Films that contain zirconium, calculated density of states near the Fermi level and mean nearest-neighbour distance

This record gives calculated density of states near the Fermi level and mean nearest-neighbour distance for 16 films that contain zirconium. The calculations were run in VASP with PBEsol.

```
crystal,crystal structure,film,DOS within 0.2 eV of the Fermi level (states/eV per atom),mean nearest-neighbour distance (Å)
Zr3Ta(10-10),–,"11 Å, Ta at the surface",1.547,2.9241
ZrHfN2(10-10),R-3m,5.5 Å,0.444,2.0643
Zr2Al(11-20),P6_3/mmc,9.7 Å,1.175,2.8379
Zr2Ta3C5(001),–,"11 Å, Zr at the surface",0.336,2.2127
ZrNi(010),Cmcm,9.9 Å,0.901,2.6029
Zr2TiNi3(010),–,"15 Å, Ti at the surface",1.030,2.5509
MgZr(11-20),R-3m,9.1 Å,0.890,2.9466
ZrWN2(11-20),P-6m2,3.6 Å,0.529,2.0380
Zr2Ni(101),I4/mcm,4.0 Å,1.177,2.4934
ZrWC2(11-20),P-6m2,9.1 Å,0.617,2.1272
ZrSi(100),Pnma,6.9 Å,0.558,2.5480
ZrWC(11-20),P3m1,6.2 Å,0.640,2.0916
Zr2NiPt(010),Amm2,10.1 Å,0.938,2.6417
Zr2Ag(001),I4/mmm,6.0 Å,1.789,2.9367
MgZr3(111),–,"10 Å, Mg at the surface",1.260,2.9989
ZrFe2Si2(100),I4/mmm,7.6 Å,0.871,2.3438
```

As a rule, where the density of states near the Fermi level was higher, the mean nearest-neighbour distance was larger too. Zr2Ni(101) and MgZr(11-20) went against this trend. Zr2Ni(101) had the higher density of states near the Fermi level of the two (1.177 states/eV per atom against 0.890 states/eV per atom), yet its mean nearest-neighbour distance was smaller: 2.4934 Å against 2.9466 Å.